## Distance to the site's neighbours, density of states near the Fermi level, substitution energy and change in volume per atom for a set of tin-doped crystals

We calculated the distance to the site's neighbours, density of states near the Fermi level, substitution energy and change in volume per atom for 10 tin-doped crystals and collected the results in the table below. The method was PBEsol, and the program was the unnamed code.

```
crystal   crystal structure                      defect  mean distance to neighbours (Å)  DOS within 0.4 eV of the Fermi level (states/eV per atom)  substitution energy (eV)  change in volume (%)
FeSi              CsCl type  Sn-doped, cell of 32 atoms                             2.47                                                        0.5                      3.07                   3.0
TiSi                   Pnma  Sn-doped, cell of 32 atoms                             2.68                                                        0.4                      1.91                   2.2
NiSi                  P2_13  Sn-doped, cell of 32 atoms                             2.55                                                        0.4                      1.56                   2.8
AlCu                   C2/m  Sn-doped, cell of 30 atoms                             2.77                                                        0.2                      1.25                   2.1
WSiGe                  I4mm  Sn-doped, cell of 27 atoms                             2.73                                                        0.2                      1.20                   1.8
AlRu              CsCl type  Sn-doped, cell of 32 atoms                             2.76                                                        0.6                      1.07                   2.0
HfSi2                  Cmcm  Sn-doped, cell of 30 atoms                             2.78                                                        0.3                      0.91                   1.9
In2SbP                  R3m  Sn-doped, cell of 28 atoms                             2.74                                                        0.1                      0.64                  −0.2
BaIn9Ir2             P6/mmm  Sn-doped, cell of 24 atoms                             3.18                                                        0.3                      0.15                   0.6
Pt2PbO4                 P-1  Sn-doped, cell of 28 atoms                             2.08                                                        0.2                     −0.91                   1.8
```

When we sorted the crystals by substitution energy, the change in volume per atom mostly rose along with it: where the substitution energy was higher, the change in volume per atom was usually larger too. The trend breaks for Sn-doped In2SbP and Sn-doped Pt2PbO4. Although the substitution energy of Sn-doped In2SbP is higher (0.64 eV, compared with −0.91 eV for Sn-doped Pt2PbO4), the change in volume per atom of Sn-doped In2SbP is smaller (−0.2 %, compared with 1.8 %). It was also useful to average by group. For the 5 crystals that contain silicon, the mean change in volume per atom came to 2.3 %, compared with 1.3 % for the remaining crystals. The defect energies were for neutral defects, with atoms exchanged with the pure elements.